## Calculated mean nearest-neighbour distance and density for crystals of space group C2/m

Listed here are 16 crystals of space group C2/m with their mean nearest-neighbour distance and density. These are calculated values, obtained with PET-OMat-S in UPET 0.3.1, not measurements. The mean atomic mass is not a result of the calculations. It follows directly from the chemical formula.

| crystal | mean nearest-neighbour distance (Å) | density (g/cm³) | mean atomic mass (u) |
|---|---|---|---|
| Zr2Cu | 2.68 | 7.003 | 82.00 |
| MoP2 | 2.40 | 5.938 | 52.63 |
| CdPb4Te5 | 3.18 | 7.696 | 157.92 |
| CaZrPd4P4 | 2.45 | 6.963 | 68.09 |
| Be5Al4Fe2 | 2.31 | 3.537 | 24.06 |
| NaZr2CoF11 | 2.07 | 3.553 | 31.56 |
| CoNiSb6 | 2.55 | 7.290 | 106.02 |
| ZrTa2N3 | 2.18 | 12.182 | 82.52 |
| Al8Co3 | 2.58 | 4.406 | 35.70 |
| Ru2W3Si10 | 2.53 | 8.450 | 68.97 |
| Sc3BN4 | 2.04 | 4.027 | 25.21 |
| CaTiMn4Si4 | 2.44 | 4.730 | 42.00 |
| NaFeO2 | 2.16 | 4.192 | 27.71 |
| Fe3Ni2 | 2.43 | 8.332 | 56.98 |
| CoNiSi4 | 2.31 | 4.917 | 38.33 |
| Ge6Se5S | 2.78 | 5.345 | 71.89 |

The mean nearest-neighbour distance ranges from 2.04 Å for Sc3BN4 to 3.18 Å for CdPb4Te5. The mean atomic mass and the mean nearest-neighbour distance tend to go together here. Where the mean atomic mass is higher, the mean nearest-neighbour distance is mostly larger as well. Compare ZrTa2N3 with Al8Co3: the mean atomic mass of ZrTa2N3 is higher (82.52 u against 35.70 u), while its mean nearest-neighbour distance is smaller (2.18 Å against 2.58 Å). This runs against the tendency.